The table below lists the energy above the bulk and work function of 7 single layers, all calculated with rev-vdW-DF2 in VASP 6.6.1.

```json
[
  {"crystal": "CuSn2O3", "energy above the bulk (J/m²)": 0.418, "work function (eV)": 4.42},
  {"crystal": "MnFeTe2", "energy above the bulk (J/m²)": 0.477, "work function (eV)": 4.59},
  {"crystal": "ZrSiTe", "energy above the bulk (J/m²)": 0.481, "work function (eV)": 4.94},
  {"crystal": "NbWTe4", "energy above the bulk (J/m²)": 0.437, "work function (eV)": 5.15},
  {"crystal": "MnSeS", "energy above the bulk (J/m²)": 0.349, "work function (eV)": 5.51},
  {"crystal": "TaWMo2S8", "energy above the bulk (J/m²)": 0.416, "work function (eV)": 5.94},
  {"crystal": "PdWO4", "energy above the bulk (J/m²)": 0.321, "work function (eV)": 6.70}
]
```

The energy above the bulk ranges from 0.321 J/m² for PdWO4 to 0.481 J/m² for ZrSiTe. If the crystals are compared in pairs, the one with the higher energy above the bulk mostly has the smaller work function. An exception is found in ZrSiTe and CuSn2O3, where the crystal with the higher energy above the bulk, ZrSiTe (0.481 J/m² against 0.418 J/m²), has the larger work function, 4.94 eV against 4.42 eV. The mean energy above the bulk is 0.465 J/m² for the 3 crystals that contain tellurium and 0.376 J/m² for all other crystals in the table.